**Transverse speed of sound, Poisson's ratio and shear modulus of crystals that contain carbon**

Below are calculated values of the transverse speed of sound, Poisson's ratio and shear modulus for 15 crystals that contain carbon. The method throughout was SevenNet-l3i5, run in SevenNet.

```
crystal              transverse speed of sound (km/s)  Poisson's ratio  shear modulus (GPa)
ZrHfCN (P4/mmm)                                   3.9           0.2575                148.2
SiCO4 (Cc)                                        4.2           0.1104                 47.1
HfTaC2 (P4/mmm)                                   3.6           0.2530                170.1
PtSi5SnC5 (P3m1)                                  3.6           0.3192                 74.0
Nb2C (CdI2 type)                                  3.2           0.3325                 77.1
Nb2WCN2 (P-6m2)                                   2.7           0.3720                 71.7
SiC3O8 (C2)                                       5.1           0.1272                 74.5
ScTaInC (P3m1)                                    2.6           0.2945                 60.0
Si3Sn2C (P321)                                    2.1           0.3574                 20.3
TaNb2CO2 (Cm)                                     3.1           0.2825                100.1
Hf3V3Al6C10 (P-3m1)                               4.3           0.2446                122.2
TaMoC2 (P-6m2)                                    3.7           0.2677                154.0
Ta2NbSi9C12 (P31m)                                4.2           0.2938                 91.8
Nb4CN3 (Pm-3m)                                    3.3           0.3627                 87.7
Si5GeSnC5 (P3m1)                                  4.2           0.2990                 75.5
```

On the whole, crystals with a higher transverse speed of sound have a lower Poisson's ratio. The tendency is not without exceptions. Si5GeSnC5 goes against this: its transverse speed of sound is higher than that of HfTaC2 (4.2 km/s against 3.6 km/s), yet its Poisson's ratio is higher (0.2990 against 0.2530). The same happens with Nb4CN3 and ScTaInC. With 3.3 km/s for Nb4CN3 against 2.6 km/s for ScTaInC, Nb4CN3 has the higher transverse speed of sound, and still its Poisson's ratio (0.3627) is higher than that of ScTaInC (0.2945). The 3 crystals that contain oxygen have a mean Poisson's ratio of 0.1734, against 0.3045 for the others. Poisson's ratio runs from 0.1104 for SiCO4 up to 0.3720 for Nb2WCN2.